Below, 12 crystals that contain cadmium are listed together with their density and formation energy. All values were obtained from calculations with PBEsol in GPAW.

| crystal | structure | density (g/cm³) | formation energy (eV/atom) |
|---|---|---|---|
| CdGeSe3 | R3c | 6.01 | -0.20 |
| MgCdSe2 | Pmc2_1 | 4.52 | -0.89 |
| Al2CdS4 | I-4 | 3.16 | -0.98 |
| ZnCd3Cu4Ag4 | Pmm2 | 9.35 | 0.08 |
| Cd2Pb3Te4Se | Cm | 8.05 | -0.34 |
| CaCd3Ge | P4/nmm | 6.47 | -0.21 |
| NaCd | CsCl type | 4.52 | 0.01 |
| Li4CdAu2Sn | R3m | 8.12 | -0.50 |
| ZnCd2Sn3O6 | Cm | 5.90 | -1.27 |
| LiCdB2 | P-6m2 | 4.84 | 0.23 |
| CaCdO2 | P4/mmm | 5.81 | -2.06 |
| LaCd4 | I4/mmm | 7.99 | -0.26 |

Among the crystals listed, LiCdB2 has the highest formation energy, at 0.23 eV/atom, and CaCdO2 the lowest, at -2.06 eV/atom. In the present data, the density and the formation energy are not related in any evident way. Nearly equal density (6.01 g/cm³ for CdGeSe3, 5.90 g/cm³ for ZnCd2Sn3O6) does not imply similar formation energy here, as the values of -0.20 eV/atom and -1.27 eV/atom show.